# Crystals that contain rubidium with their computed maximum atomic spin moment, formation energy and volume per atom

We calculated the maximum atomic spin moment, formation energy and volume per atom for 13 crystals that contain rubidium using PBE+U in VASP 6.6.1, and the results are gathered in the table. Keep in mind that such calculations say nothing about whether each of these crystals can actually be made. Some are known only from calculations.

| crystal | structure | max. spin moment of an atom (μB) | formation energy (eV/atom) | volume per atom (Å³) |
|---|---|---|---|---|
| Cs2RbGdCl6 | Fm-3m | 6.85 | −2.530 | 39.4 |
| Rb4CoO3 | P-1 | 2.54 | −1.345 | 23.9 |
| Rb5CrFe2O6 | I-42d | 3.65 | −1.580 | 21.0 |
| Rb2V2MnO8 | P4bm | 2.79 | −2.206 | 18.0 |
| RbCrPO4 | Pna2_1 | 3.73 | −2.517 | 16.3 |
| RbNiAsO4 | R-3 | 1.80 | −1.792 | 16.0 |
| RbNa2MnO3 | Pnma | 3.90 | −1.718 | 16.0 |
| Rb3V3B2O12 | P31m | 0.00 | −2.459 | 16.0 |
| RbLiVO3 | Cmcm | 1.05 | −2.373 | 15.9 |
| Rb2MnNiF8 | P2_1/c | 3.09 | −2.703 | 15.9 |
| RbMn3NiO8 | C2/m | 3.22 | −1.753 | 15.7 |
| RbMnBe3F9 | P-6c2 | 4.69 | −3.411 | 14.6 |
| Rb2Ni2Ge2O7 | P-31m | 1.80 | −1.794 | 13.0 |

The maximum atomic spin moment does not appear to depend in any clear way on the volume per atom for these crystals. The 10 crystals that contain oxygen have a mean maximum atomic spin moment of 2.45 μB. The others average 4.88 μB. The largest maximum atomic spin moment in the table belongs to Cs2RbGdCl6, at 6.85 μB. At the other end, Rb3V3B2O12 has the smallest maximum atomic spin moment, at 0.00 μB.